# Lattice parameter c, lattice parameter b and density in crystals of space group P-1 that contain chlorine

The lattice parameter c, lattice parameter b and density of 7 crystals of space group P-1 that contain chlorine were calculated with PBE+D3(BJ), using GPAW, and are collected in the table.

```
crystal,c (Å),b (Å),density (g/cm³)
ZrHfCl8,11.953,7.373,3.370
Re3S4Cl,8.574,6.388,7.491
In4P3Cl3,8.706,6.777,4.491
SbI3Cl2F6,7.700,6.333,3.733
SbI3Cl8,7.679,7.108,3.437
LiAgAu2Cl8,11.153,6.387,4.703
ZrTiCl8,11.716,7.289,2.703
```

Among the entries, the largest lattice parameter b belongs to ZrHfCl8, at 7.373 Å, and the smallest to SbI3Cl2F6, at 6.333 Å. A larger lattice parameter b generally goes with a lower density in this set.

Re3S4Cl and SbI3Cl2F6 run counter to this trend. The lattice parameter b is 6.388 Å for Re3S4Cl and 6.333 Å for SbI3Cl2F6, whereas the density is 7.491 g/cm³ and 3.733 g/cm³, so that the density of Re3S4Cl is higher despite its larger lattice parameter b. Re3S4Cl (6.388 Å) and LiAgAu2Cl8 (6.387 Å) are nearly matched in lattice parameter b. Their density, by contrast, is 7.491 g/cm³ and 4.703 g/cm³, respectively.